**Results for crystals of three elements, volume per atom and elastic constant C13**

Calculated volume per atom and elastic constant C13 are given for 12 crystals of three elements. The calculations were done with GFN1-xTB in tblite.

```
crystal,structure,volume per atom (Å³),C13 (GPa)
Si2GeSn,P31m,24.8,47
ZrSi5C6,P31m,12.0,104
HfTi3S8,P-4m2,17.8,53
In5As2P3,I-4m2,27.1,52
Ga3InAs4,P-4m2,24.3,49
Al4AsP3,I-42m,21.4,54
SiGe6Sn3,R3m,26.4,45
TiSi4C5,P3m1,11.3,96
Ti4MoC5,R-3m,9.9,152
Ge4SnC3,P3m1,16.0,68
TiSi3C4,P-4m2,11.3,133
HfTi4N5,R-3m,9.4,146
```

Of all entries, the volume per atom of In5As2P3 is largest (27.1 Å³). That of HfTi4N5 is smallest (9.4 Å³). Crystals with a higher elastic constant C13 mostly have a smaller volume per atom. This is a tendency, not a strict rule. Against this tendency, the volume per atom of In5As2P3 (27.1 Å³) is larger than that of Si2GeSn (24.8 Å³), although In5As2P3 has a higher elastic constant C13 (52 GPa against 47 GPa).